# Transverse speed of sound, effective electron mass, lattice thermal conductivity at 300 K and lattice parameter a for crystals with the zinc-blende structure

For 8 crystals with the zinc-blende structure, transverse speed of sound, effective electron mass, lattice thermal conductivity at 300 K and lattice parameter a were calculated with PBEsol, using VASP 6.6.1.

| crystal | transverse speed of sound (km/s) | electron mass (mₑ) | lattice thermal conductivity at 300 K (W/(m K)) | a (Å) |
|---|---|---|---|---|
| MgTe | 1.757 | 0.17 | 11.2 | 6.4406 |
| BeTe | 2.816 | 0.34 | 85.6 | 5.6121 |
| TiC | 2.954 | 0.52 | 61.1 | 4.6865 |
| MgS | 2.971 | 0.25 | 32.9 | 5.6497 |
| BeSe | 3.524 | 0.34 | 111.6 | 5.1348 |
| SnC | 3.589 | 0.08 | 156.6 | 5.0343 |
| BeS | 5.241 | 0.36 | 183.3 | 4.8403 |
| AlN | 6.069 | 0.37 | 285.2 | 4.3775 |

Crystals with a higher transverse speed of sound mostly have a higher lattice thermal conductivity at 300 K as well. The trend fails for MgS against BeTe. Transverse speed of sound: 2.971 km/s and 2.816 km/s. Lattice thermal conductivity at 300 K: 32.9 W/(m K) and 85.6 W/(m K). So MgS has the higher transverse speed of sound, yet its lattice thermal conductivity at 300 K is lower.

AlN has the highest transverse speed of sound in the table, 6.069 km/s, and MgTe the lowest, 1.757 km/s. In the series BeS 5.241 km/s, BeSe 3.524 km/s, BeTe 2.816 km/s, one element moves down its group and the transverse speed of sound falls at each step.